Minimum direct gap and volume per atom for a set of crystals that contain scandium

The minimum direct gap and volume per atom of 9 crystals that contain scandium were calculated with r2SCAN in GPAW, and the results are collected in the following table.

```
crystal	minimum direct gap (eV)	volume per atom (Å³)
Sc2SiGeO7 (Cm)	5.183	12.0
YSc2InO6 (R3)	4.358	12.6
ScGa2InO6 (R3)	3.636	10.9
ScTaO4 (Cmmm)	3.118	11.9
RbScSe2 (R-3m)	2.386	27.6
RbScZnN2 (P-4m2)	2.284	18.9
Ba2ScNbO6 (P4/mmm)	1.073	14.1
Sc2AlBN4 (Pm)	0.786	10.0
ScPb2BiO6 (Amm2)	0.159	14.5
```

Among these crystals, Sc2SiGeO7 has the largest minimum direct gap (5.183 eV) and ScPb2BiO6 the smallest minimum direct gap (0.159 eV). Minimum direct gap and volume per atom do not appear to be related in any clear way here.